Values of density of states near the Fermi level and Fermi velocity in crystals that contain niobium

For 7 crystals that contain niobium, we calculated the density of states near the Fermi level and Fermi velocity with rev-vdW-DF2, using VASP. The results are collected in the table below. Structural relaxation was carried out separately, with PBE, ahead of these calculations. We include the mean atomic mass for reference. It is obtained from the formula, not computed.

\begin{tabular}{lrrr}
\hline
crystal & mean atomic mass (u) & DOS within 0.2 eV of the Fermi level (states/eV per atom) & mean Fermi velocity (×10⁵ m/s) \\
\hline
NbN (NiAs type) & 53.46 & 0.20 & 4.486 \\
HfNbCN (R3m) & 74.35 & 0.34 & 6.494 \\
NbMoN2 (P-3m1) & 54.22 & 0.41 & 5.890 \\
TiNbN2 (P-6m2) & 42.20 & 0.48 & 3.508 \\
NbC (zinc blende) & 52.46 & 0.51 & 5.292 \\
TaNbRe2 (P2/m) & 161.57 & 0.56 & 6.294 \\
NbMoN2 (R-3m) & 54.22 & 0.68 & 5.299 \\
\hline
\end{tabular}

The Fermi velocity ranges from 3.508 ×10⁵ m/s for TiNbN2 to 6.494 ×10⁵ m/s for HfNbCN. On the whole, the mean atomic mass rises with the Fermi velocity. One departure concerns HfNbCN and TaNbRe2. With 6.494 ×10⁵ m/s, HfNbCN has a higher Fermi velocity than TaNbRe2 with 6.294 ×10⁵ m/s, but its mean atomic mass is lower: 74.35 u compared with 161.57 u.